Crystals that contain boron: minimum direct gap and volume per atom

Listed below are the minimum direct gap and volume per atom of 10 crystals that contain boron. The numbers come from calculations with PBE+D4 as the method and CP2K 2026.2 as the code.

| crystal | minimum direct gap (eV) | volume per atom (Å³) |
|---|---|---|
| Al3BAs4 (P-43m) | 1.216 | 20.3 |
| GaBAs2 (R3m) | 0.269 | 18.2 |
| AlBAs2 (P-4m2) | 0.681 | 17.9 |
| B2SbAs (R3m) | 1.460 | 15.8 |
| GaBP2 (R3m) | 1.233 | 15.6 |
| BAs (zinc blende) | 3.330 | 13.6 |
| B4SbAsP2 (R3m) | 1.805 | 13.5 |
| BP (zinc blende) | 3.467 | 11.4 |
| B3PN2 (Amm2) | 0.740 | 10.9 |
| AlBN2 (P3m1) | 5.134 | 8.2 |

In most pairs of crystals, the one with the larger volume per atom has the smaller minimum direct gap. The tendency does not hold for B2SbAs compared with B3PN2. With 15.8 Å³ its volume per atom is larger than the 10.9 Å³ of B3PN2, while its minimum direct gap of 1.460 eV is larger than 0.740 eV. A mean volume per atom of 16.6 Å³ is found for the 6 crystals that contain arsenic, compared with 11.5 Å³ for all others.